A table of crystals that contain tellurium with their formation energy, volume per atom and density

Each row is one of 9 crystals that contain tellurium. The formation energy, volume per atom and density come from calculations with PBE. The program was VASP. Calculations like these do not tell us whether every crystal here can be made. Some exist only on paper.

| crystal | formation energy (eV/atom) | volume per atom (Å³) | density (g/cm³) |
|---|---|---|---|
| Pt3TeO6 (R3) | −0.2266 | 13.6 | 9.841 |
| SnPb6Te6Se (R3m) | −0.4145 | 34.2 | 7.645 |
| CdHg4TeS4 (R3m) | −0.2059 | 28.7 | 6.783 |
| InGeBiTe4 (I-4m2) | −0.0773 | 33.1 | 6.494 |
| V4AlTe8 (F-43m) | −0.3579 | 26.5 | 6.040 |
| ZnCd2TeSeS (Pmm2) | −0.5602 | 28.4 | 5.160 |
| Zn3CdTeSe2S (Cmm2) | −0.6148 | 25.6 | 5.082 |
| Zn4TeSe2S (I-42m) | −0.6515 | 24.0 | 4.999 |
| TiSn3TeS7 (R3m) | −0.5015 | 24.8 | 4.213 |

Of all the crystals here, Pt3TeO6 has the highest density: 9.841 g/cm³. At the other end sits TiSn3TeS7, with 4.213 g/cm³. On the whole, a crystal with a higher formation energy also has a higher density. This is a tendency, not a law.

InGeBiTe4 and Pt3TeO6 break the pattern. With −0.0773 eV/atom against −0.2266 eV/atom, InGeBiTe4 has the higher formation energy. Its density of 6.494 g/cm³ is lower than the 9.841 g/cm³ of Pt3TeO6. Split the table in two. The 5 crystals that contain sulfur have a mean density of 5.247 g/cm³. The others have a mean of 7.505 g/cm³.